## Worked example: effective hole mass and effective electron mass of crystals that contain tantalum

Here 16 crystals that contain tantalum are compared by their effective hole mass and effective electron mass, each value calculated with PBE as implemented in VASP 6.6.1.

| crystal | hole mass (mₑ) | electron mass (mₑ) |
|---|---|---|
| Ta2SbAsO8 (Pnn2) | 3.3 | 1.2 |
| YTaSiGeO8 (I-4m2) | 2.6 | 1.8 |
| Sc2TaNbO8 (P1) | 2.5 | 1.7 |
| Ta2O5 (Cm) | 2.3 | 2.3 |
| MgHfTa2O8 (P2) | 2.3 | 1.3 |
| Sc2TaNbO8 (Pmmm) | 2.2 | 0.9 |
| Sc2TaNbO8 (Pmma) | 2.2 | 1.0 |
| Ta3NbO10 (Pm) | 2.1 | 0.7 |
| Li3Ta2NbO9 (P-3m1) | 1.8 | 0.4 |
| Ta2Pb4O9 (P-3m1) | 1.5 | 0.6 |
| TaNO (P2_1/c) | 1.2 | 0.8 |
| Li2Ta2PbO7 (I4/mmm) | 1.1 | 0.5 |
| KLaTaBiO6 (P4mm) | 0.9 | 0.4 |
| YTaPb2O6 (Amm2) | 0.8 | 0.5 |
| Ca2TaSbO6 (I4/m) | 0.4 | 0.6 |
| TaPb2BiO6 (Fm-3m) | 0.3 | 0.3 |

At the top of the range stands Ta2O5, with an effective electron mass of 2.3 mₑ. At the bottom stands TaPb2BiO6, with 0.3 mₑ. If the rows are compared pairwise, the one with the larger effective hole mass usually also has the larger effective electron mass.

Against the tendency, Li3Ta2NbO9 combines a larger effective hole mass than Ca2TaSbO6 (1.8 mₑ against 0.4 mₑ) with an effective electron mass that is smaller (0.4 mₑ against 0.6 mₑ). Splitting the table helps. For the 4 crystals that contain lead, the mean effective electron mass is 0.5 mₑ, and for the remaining ones it is 1.1 mₑ.